This table covers 12 crystals of space group P2_1/m. For each one it gives the maximum zone-centre phonon frequency without LO shift and density. We calculated these with PET-OMAD-S, using UPET 0.3.1.

| crystal | max. phonon at Γ, no LO shift (cm⁻¹) | density (g/cm³) |
|---|---|---|
| NbMo | 240 | 9.610 |
| Pt2TeS | 331 | 11.283 |
| Si2GeSb4 | 342 | 4.661 |
| Pt2SiGe | 380 | 13.130 |
| TiPtSi2 | 385 | 8.131 |
| PdPtSi2 | 392 | 10.092 |
| ZrTiSi2 | 421 | 5.074 |
| Al6Se7 | 423 | 4.450 |
| SiGe2P4 | 493 | 3.181 |
| Ti2SiC | 656 | 4.471 |
| Nb4CN | 658 | 8.098 |
| NaHO | 3667 | 2.143 |

Crystals with a higher maximum zone-centre phonon frequency without LO shift mostly have a lower density. This is a trend, not a strict rule. An exception is Pt2SiGe. Its maximum zone-centre phonon frequency without LO shift is higher than that of NbMo, at 380 cm⁻¹ against 240 cm⁻¹. Its density is higher, though, at 13.130 g/cm³ against 9.610 g/cm³. PdPtSi2 and Si2GeSb4 do not follow the trend either. The density of PdPtSi2 (10.092 g/cm³) is higher than the density of Si2GeSb4 (4.661 g/cm³). This is even though the maximum zone-centre phonon frequency without LO shift of PdPtSi2 (392 cm⁻¹) is higher than that of Si2GeSb4 (342 cm⁻¹). Taking only the 4 crystals that contain platinum, the mean density is 10.659 g/cm³. Taking all the others, it is 5.211 g/cm³. Compare Pt2SiGe and TiPtSi2. Their maximum zone-centre phonon frequency without LO shift is nearly equal, at 380 cm⁻¹ and 385 cm⁻¹. Their density differs clearly, at 13.130 g/cm³ and 8.131 g/cm³.